Listed here are 8 films with (110) faces together with their work function and density of states near the Fermi level, as calculated in GPAW at the PBEsol level.

```
crystal        crystal structure                     film  work function (eV)  DOS within 0.2 eV of the Fermi level (states/eV per atom)
AlFe2Ni3(110)                  –  10 Å, Al at the surface                 4.6                                                      0.702
TiCo(110)                      –   8 Å, Ti at the surface                 4.2                                                      0.865
AlCo(110)                      –   8 Å, Al at the surface                 5.0                                                      0.728
NiPtSiGe(110)               P4mm                    4.7 Å                 4.9                                                      0.309
WMo3(110)                 P4/mmm                    4.4 Å                 4.5                                                      1.028
TiZn2Pd(110)              P4/mmm                    6.4 Å                 4.5                                                      0.817
ZnCdPt2(110)                   –   8 Å, Cd at the surface                 4.7                                                      0.346
AlNi(110)              CsCl type                    8.1 Å                 4.8                                                      0.493
```

Crystals with a larger work function generally have a lower density of states near the Fermi level, though not without exception. The tendency does not hold for AlCo(110) and ZnCdPt2(110). Although AlCo(110) has a larger work function (5.0 eV, against 4.7 eV for ZnCdPt2(110)), its density of states near the Fermi level of 0.728 states/eV per atom is higher than the 0.346 states/eV per atom of ZnCdPt2(110).